Below are 11 crystals of space group Pmn2_1 that contain carbon with their density and lattice parameter a, calculated with PBEsol using GPAW. Mean atomic masses were taken from the formulas rather than calculated.

| crystal | density (g/cm³) | a (Å) | mean atomic mass (u) |
|---|---|---|---|
| HgSnB2C | 7.548 | 2.8689 | 71 |
| NbSiSnC | 6.779 | 3.1270 | 63 |
| HgSiB2C | 6.469 | 2.9064 | 52 |
| Sn3C | 6.419 | 3.5951 | 92 |
| SnGeSiC | 5.719 | 3.0996 | 58 |
| TiSiSnC | 5.651 | 3.1627 | 52 |
| Ge3C | 5.639 | 3.5631 | 57 |
| CdGeB2C | 5.309 | 2.8274 | 44 |
| MgGeB2C | 3.468 | 2.8071 | 26 |
| ZnSiB2C | 3.414 | 2.8778 | 25 |
| Si3C | 2.723 | 3.3604 | 24 |

The density is highest for HgSnB2C (7.548 g/cm³) and lowest for Si3C (2.723 g/cm³). Crystals with a higher density tend to have a higher mean atomic mass as well. The tendency does not hold for NbSiSnC and Sn3C. With 6.779 g/cm³, NbSiSnC has a higher density than Sn3C (6.419 g/cm³), while its mean atomic mass, 63 u, is lower than that of Sn3C (92 u). Sn3C is the less dense of the two although its atoms are heavier. The reason is that they take up more room, 23.8 Å³ per atom against 15.4 Å³ for NbSiSnC. HgSiB2C and Sn3C have nearly the same density (6.469 g/cm³ and 6.419 g/cm³) but clearly different mean atomic mass (52 u and 92 u). Averaged over the 5 crystals that contain tin, the density is 6.423 g/cm³. For the others it is 4.504 g/cm³.